# Density and density of states near the Fermi level for a set of crystals that contain gadolinium

The table below lists the density and density of states near the Fermi level of 9 crystals that contain gadolinium, all calculated at the PBE level with the unnamed plane-wave code.

| crystal | structure | density (g/cm³) | DOS within 0.2 eV of the Fermi level (states/eV per atom) |
|---|---|---|---|
| GdAgHgPt | F-43m | 12.960 | 0.58 |
| GdCdHgPt | F-43m | 12.657 | 0.60 |
| GdZnHgPt | F-43m | 12.518 | 0.57 |
| GdMgHgPt | F-43m | 11.178 | 0.62 |
| GdPdRuSi2 | I-4m2 | 8.244 | 0.50 |
| GdCuAs2 | P4/nmm | 7.991 | 0.27 |
| NdGdV2O6 | P4/mmm | 7.263 | 1.34 |
| GdYAs2 | R-3m | 6.540 | 0.10 |
| GdScSi2 | Amm2 | 5.276 | 0.63 |

At 1.34 states/eV per atom, the density of states near the Fermi level of NdGdV2O6 is the highest in the table, whereas that of GdYAs2, at 0.10 states/eV per atom, is the lowest. Knowing the density of a crystal in this set would tell one little about its density of states near the Fermi level.